Survey of formation energy and lattice parameter a across crystals of space group P4/mmm that contain fluorine

For 6 crystals of space group P4/mmm that contain fluorine, the formation energy and lattice parameter a were calculated with optB86b-vdW using VASP 6.6.1, and the results are collected in the table below. Unlike the other columns, the mean atomic mass is taken from the formula rather than from the calculations.

| crystal | formation energy (eV/atom) | mean atomic mass (u) | a (Å) |
|---|---|---|---|
| KCoF3 | −2.312 | 31.01 | 4.028 |
| RbCoF3 | −2.303 | 40.28 | 4.084 |
| TlCoF3 | −1.825 | 64.06 | 4.093 |
| RbWN2F | −0.905 | 63.26 | 3.975 |
| RbWP2F | −0.607 | 70.05 | 4.734 |
| RbWAs2F | −0.510 | 87.63 | 4.957 |

In terms of lattice parameter a, RbWAs2F (4.957 Å) and RbWN2F (3.975 Å) mark the two ends of the range. Taken as a whole, the table suggests that a higher mean atomic mass usually accompanies a larger lattice parameter a. One departure from the trend involves KCoF3 and RbWN2F. The lattice parameter a is 4.028 Å for KCoF3 and 3.975 Å for RbWN2F, whereas the mean atomic mass is 31.01 u and 63.26 u respectively, so the mean atomic mass of KCoF3 is lower despite its larger lattice parameter a. Along the series RbWN2F 3.975 Å, RbWP2F 4.734 Å, RbWAs2F 4.957 Å, in which a single element is replaced by the one below it in the same group, the lattice parameter a rises at every step. Splitting the table, the 3 entries that contain tungsten average 4.555 Å in lattice parameter a, compared with 4.068 Å for the others.